### Table of maximum shift of a host atom and defect formation energy for silicon interstitials

The maximum shift of a host atom and defect formation energy given here for 9 silicon interstitials were calculated, with MACE-MPA-0 as the method and MACE 0.3.16 as the code.

```
crystal,crystal structure,defect,max. shift of a host atom (Å),defect formation energy (eV)
CoNi3Si8,Cmmm,"Si interstitial, cell of 25 atoms",0.268,4.12
Ti3Ta3Si2C4,P3m1,"Si interstitial, cell of 49 atoms",0.830,1.29
Co2NiSi6,I4/mmm,"Si interstitial, cell of 46 atoms",1.988,2.83
HfSiC2,R3m,"Si interstitial, cell of 29 atoms",0.257,-2.09
Si2Ge4SnPb,I-4,"Si interstitial, cell of 33 atoms",0.145,1.84
Si3Ge5,P-43m,"Si interstitial, cell of 33 atoms",0.077,2.67
Zn4SiGeO8,I-4,"Si interstitial, cell of 29 atoms",1.531,2.74
Ni5Pt3Si8,Pm,"Si interstitial, cell of 33 atoms",1.767,2.12
Si4Ge,C2,"Si interstitial, cell of 31 atoms",0.076,2.78
```

No clear tendency links the maximum shift of a host atom to the defect formation energy in this table. For the 3 entries that contain nickel, the defect formation energy averages 3.02 eV. The remaining entries average 1.54 eV. For the defect energies, the defects are taken as neutral and the atoms are exchanged with the pure elements.